## Density, mean nearest-neighbour distance and band gap for crystals of space group Cmcm

The table below gives calculated density, mean nearest-neighbour distance and band gap for 13 crystals of space group Cmcm, obtained with PBE as implemented in the unnamed plane-wave code. Mean atomic masses are included for reference and are derived from the formulae, not from the calculations. Volumes from PBE tend to be slightly too large, which makes the densities slightly too low.

```
crystal     mean atomic mass (u)  density (g/cm³)  mean nearest-neighbour distance (Å)  band gap (eV)
Co2Mo3Si3                  61.25             7.75                               2.3335          0.000
WPb3BrClO5                 90.98             7.61                               2.2677          2.527
La4BiSb                   147.73             7.28                               3.3494          0.000
NiB                        34.75             7.13                               1.9472          0.000
La2PbO4                    78.43             7.10                               2.4009          2.739
La3Sn4                    127.37             6.72                               3.1489          0.000
MnB                        32.87             6.57                               1.9872          0.000
Te6Br2O11                  57.97             5.33                               2.0585          2.546
Ag2SiO3                    48.64             5.24                               1.8190          1.027
Cu2S                       53.05             5.23                               2.2201          0.000
InBr                       97.36             4.73                               3.0398          1.271
MgSeO4                     27.88             3.63                               1.7245          3.026
NaHO                       13.33             1.95                               1.4251          2.830
```

The largest mean nearest-neighbour distance in the table belongs to La4BiSb (3.3494 Å), and the smallest to NaHO (1.4251 Å). As a rule, though not without exception, a larger mean nearest-neighbour distance is accompanied by a higher mean atomic mass in this set. The trend does not hold for MnB and Ag2SiO3. Although MnB has the larger mean nearest-neighbour distance of the two (1.9872 Å versus 1.8190 Å), its mean atomic mass of 32.87 u is lower than that of Ag2SiO3 (48.64 u).